**Surface energy and mean nearest-neighbour distance, films with (001) faces that contain gold**

For 9 films with (001) faces that contain gold, surface energy and mean nearest-neighbour distance as calculated with PET-MAD-S 1.6 using UPET 0.3.1.

```
crystal          crystal structure    film  surface energy (J/m²)  mean nearest-neighbour distance (Å)
Cu5Au(001)                    P2/m  19.3 Å                  1.678                               2.5381
Al2CuAu(001)                P2_1/m  18.9 Å                  1.450                               2.4891
BeAu(001)                    P2_13  11.6 Å                  1.249                               2.4012
Au2Pd(001)                  I4/mmm   5.9 Å                  1.064                               2.7965
CuAu2(001)                    C2/c   9.1 Å                  1.000                               2.7067
GaAu(001)                     Pnma  12.6 Å                  0.910                               2.6016
CuAuSn2(001)                  Pnnm   8.7 Å                  0.864                               2.6764
AuPdSn6Bi2(001)                 P2  17.6 Å                  0.351                               2.8257
InAu3Sb2(001)               I4/mmm   8.6 Å                  0.205                               2.7723
```

The largest mean nearest-neighbour distance belongs to AuPdSn6Bi2(001) at 2.8257 Å, the smallest mean nearest-neighbour distance to BeAu(001) at 2.4012 Å. Mostly, a crystal with a higher surface energy has a smaller mean nearest-neighbour distance. Against the trend, Au2Pd(001) has a higher surface energy than CuAuSn2(001), 1.064 J/m² against 0.864 J/m², while its mean nearest-neighbour distance of 2.7965 Å is larger than the 2.6764 Å of CuAuSn2(001).